# Maximum atomic spin moment and volume per atom of crystals of space group P6_3/mmc

In the table that follows, each of 17 crystals of space group P6_3/mmc is listed with its maximum atomic spin moment and volume per atom, as calculated in GPAW 26.7.0 with PBEsol.

| crystal | max. spin moment of an atom (μB) | volume per atom (Å³) |
|---|---|---|
| MnCoGe | 2.4 | 11.8 |
| Fe2Si | 2.0 | 11.0 |
| VPtSi | 0.4 | 13.6 |
| CrP | 1.1 | 15.1 |
| MnCoSn | 2.8 | 14.0 |
| Nb2MnCo3 | 0.9 | 12.4 |
| CoCuPt | 1.9 | 12.7 |
| Fe3Si | 1.6 | 10.7 |
| CsVBr3 | 2.5 | 30.8 |
| Ti2TaCrC2 | 2.2 | 12.2 |
| Co | 1.7 | 10.5 |
| Fe2Pb | 2.6 | 15.2 |
| TiCd2 | 0.9 | 19.2 |
| BaMoS3 | 1.0 | 22.0 |
| GaRu2 | 0.9 | 13.8 |
| MnCoSi | 2.1 | 11.0 |
| YFe2 | 1.7 | 15.2 |

In this set of crystals, knowing the maximum atomic spin moment tells us little about the volume per atom. The maximum atomic spin moment is largest for MnCoSn, at 2.8 μB, and smallest for VPtSi, at 0.4 μB.